### Results for crystals of space group R-3c that contain oxygen, minimum direct gaps

What follows is a table of minimum direct gaps for 8 crystals of space group R-3c that contain oxygen, computed with PBE0 in VASP 6.6.1. For the structures themselves, a prior relaxation with PBEsol was used. The column for mean atomic mass doesn't depend on the calculations at all, only on the formula.

```
crystal	mean atomic mass (u)	minimum direct gap (eV)
AlBO3	17.2	8.8
InBO3	34.7	5.9
Al2O3	20.4	8.7
TiZnO3	32.2	4.8
LaAlO3	42.8	6.3
ScBO3	20.8	7.1
YAlO3	32.8	7.6
TiHgO3	59.3	3.6
```

Crystals with a larger minimum direct gap mostly have a lower mean atomic mass, though not in every case. An exception shows up with LaAlO3, whose minimum direct gap of 6.3 eV is larger than that of TiZnO3 (4.8 eV). Its mean atomic mass, 42.8 u, is nonetheless higher than the 32.2 u of TiZnO3.

The 4 crystals that contain aluminium have a mean minimum direct gap of 7.8 eV, the others one of 5.3 eV. For TiHgO3 the minimum direct gap is 3.6 eV, the smallest in the set, whereas AlBO3 reaches 8.8 eV, the largest.